We calculated the maximum gap near the Fermi level, distance to the site's neighbours and change in volume per atom of 10 scandium-doped crystals with r2SCAN in VASP 6.6.1 and list the results below.

| crystal | crystal structure | defect | max. gap near the Fermi level (eV) | mean distance to neighbours (Å) | change in volume (%) |
|---|---|---|---|---|---|
| HfO2 | P2_1/c | Sc-doped, cell of 24 atoms | 4.34 | 2.1766 | 0.344 |
| Al2GaN3 | Pmmm | Sc-doped, cell of 48 atoms | 2.45 | 2.1562 | 1.674 |
| CaMgF4 | P4/mmm | Sc-doped, cell of 24 atoms | 6.99 | 2.2550 | -1.584 |
| MgO2 | Pa-3 | Sc-doped, cell of 48 atoms | 3.26 | 2.1148 | 1.464 |
| InCuSe2 | I-42d | Sc-doped, cell of 32 atoms | 0.30 | 2.5903 | -0.192 |
| ZrO2 | P4_2/nmc | Sc-doped, cell of 24 atoms | 4.38 | 2.0968 | -0.065 |
| Cs2SnCl6 | Fm-3m | Sc-doped, cell of 36 atoms | 3.25 | 2.4873 | -0.409 |
| ZnO | wurtzite | Sc-doped, cell of 36 atoms | 1.36 | 1.9997 | 1.883 |
| Hf2GeSnO8 | Immm | Sc-doped, cell of 36 atoms | 2.81 | 2.0978 | 0.169 |
| Sr2ZnN2 | I4/mmm | Sc-doped, cell of 25 atoms | 0.81 | 2.3790 | -4.275 |

Sc-doped ZnO has the largest change in volume per atom in the table, at 1.883 %, and Sc-doped Sr2ZnN2 the smallest, at -4.275 %. Ordered by distance to the site's neighbours, the crystals fall roughly into the reverse order of change in volume per atom. Sc-doped Al2GaN3 is an exception: its distance to the site's neighbours is larger than that of Sc-doped ZrO2 (2.1562 Å against 2.0968 Å), yet its change in volume per atom is larger (1.674 % against -0.065 %). Splitting the table into the 5 crystals that contain oxygen and the rest gives a mean change in volume per atom of 0.759 % for the first group and -0.957 % for the second.